In the following table you will find 16 crystals of two elements together with their elastic constant C11, Young's modulus and volume per atom. All of these numbers were calculated with PET-OMAD-S in UPET 0.3.1.

```
crystal,structure,C11 (GPa),Young's modulus (GPa),volume per atom (Å³)
HgSe,wurtzite,67,34.9,28.825
ZnSe2,Pa-3,93,79.2,20.236
AlCo,CsCl type,287,283.0,11.238
NaZn3,Cu3Au type,52,56.0,16.753
Nb2C,P-3m1,345,164.8,13.833
ScPd3,Cu3Au type,201,163.3,15.364
LaPd3,Cu3Au type,310,295.3,17.597
ZrC,zinc blende,187,117.0,16.065
Mg3Bi,Cu3Au type,63,37.1,23.775
YIn,CsCl type,69,60.6,25.432
Li3Au,Cu3Au type,42,35.6,15.336
BaSi2,P4_132,87,82.2,24.785
SrSi2,R-3m,109,95.7,24.196
WMo,CsCl type,441,286.2,15.501
BeO,rock salt,263,329.7,5.936
Si3N4,P31c,385,308.4,10.540
```

The Young's modulus ranges from 34.9 GPa for HgSe to 329.7 GPa for BeO. As a tendency, the Young's modulus and the elastic constant C11 rise together in this table. The tendency does not hold for BeO and Nb2C. The Young's modulus of BeO is 329.7 GPa and that of Nb2C is 164.8 GPa, but the elastic constant C11 of BeO, 263 GPa, is lower than the 345 GPa of Nb2C.